Sulfur vacancies: gap between filled and empty levels, outward shift of the neighbours and maximum shift of a host atom

Each row of the table is one of 9 sulfur vacancies. The columns give the gap between filled and empty levels, outward shift of the neighbours and maximum shift of a host atom. All entries were obtained with rev-vdW-DF2 in VASP 6.6.1.

| crystal | crystal structure | defect | gap between filled and empty levels (eV) | mean outward shift of neighbours (Å) | max. shift of a host atom (Å) |
|---|---|---|---|---|---|
| W2Mo2SeS7 | P3m1 | S vacancy (site 2 of 7), cell of 35 atoms | 0.075 | 0.0 | 0.07 |
| MoSeS | P-6m2 | S vacancy, cell of 23 atoms | 0.072 | 0.0 | 0.05 |
| W3MoSe5S3 | P3m1 | S vacancy (site 2 of 3), cell of 35 atoms | 0.054 | 0.0 | 0.05 |
| W2Te2SeS | P3m1 | S vacancy, cell of 23 atoms | 0.083 | 0.0 | 0.04 |
| MoS2 | P6_3/mmc | S vacancy, cell of 23 atoms | 0.255 | 0.0 | 0.04 |
| PdSeS | P2_1/c | S vacancy, cell of 23 atoms | 0.000 | -0.1 | 0.40 |
| GeSb2S4 | R3m | S vacancy (site 4 of 4), cell of 27 atoms | 0.095 | -0.1 | 0.14 |
| Sb4Se3S3 | Pm | S vacancy (site 2 of 6), cell of 39 atoms | 0.801 | -0.3 | 0.52 |
| GeSnSeS | Pm | S vacancy (next to 3 Ge), cell of 31 atoms | 0.124 | -0.3 | 0.55 |

Where the outward shift of the neighbours is larger, the maximum shift of a host atom is mostly smaller. The mean maximum shift of a host atom is 0.05 Å for the 4 crystals that contain molybdenum. For the rest it is 0.33 Å.